**Crystals of space group Pmn2_1 that contain tin, formation energy, density and mean nearest-neighbour distance**

Below are formation energy, density and mean nearest-neighbour distance of 12 crystals of space group Pmn2_1 that contain tin, calculated with PET-OMAD-S using UPET 0.3.1. Mean atomic masses are from the formulas, not from the runs.

```
crystal     formation energy (eV/atom)  density (g/cm³)  mean atomic mass (u)  mean nearest-neighbour distance (Å)
BaSrCa2Sn2                      −0.709            4.278                 90.42                                3.294
Cu2AgSn                          0.021            9.604                 88.42                                2.699
Si3Sn                            0.095            3.642                 50.74                                2.403
Si6GeSn4C                        0.297            4.498                 60.67                                2.336
Ge7Sn                            0.032            5.378                 78.39                                2.481
Pt2SiSn                         −0.633           13.154                134.24                                2.531
Li2CdSnS4                       −0.870            3.469                 46.66                                2.413
Si2Ge3Sn                         0.048            4.630                 65.46                                2.420
Sn3C                             0.561            6.382                 92.04                                2.206
CuAg2Sn                          0.010            9.887                 99.50                                2.805
GeSn2C                           0.525            6.292                 80.52                                2.303
CdAg2SnS4                       −0.352            5.021                 71.89                                2.451
```

A higher formation energy usually goes with a smaller mean nearest-neighbour distance. Compare Cu2AgSn and Li2CdSnS4: the formation energy of Cu2AgSn is higher (0.021 eV/atom against −0.870 eV/atom), while its mean nearest-neighbour distance is larger (2.699 Å against 2.413 Å). The highest formation energy belongs to Sn3C (0.561 eV/atom) and the lowest to Li2CdSnS4 (−0.870 eV/atom).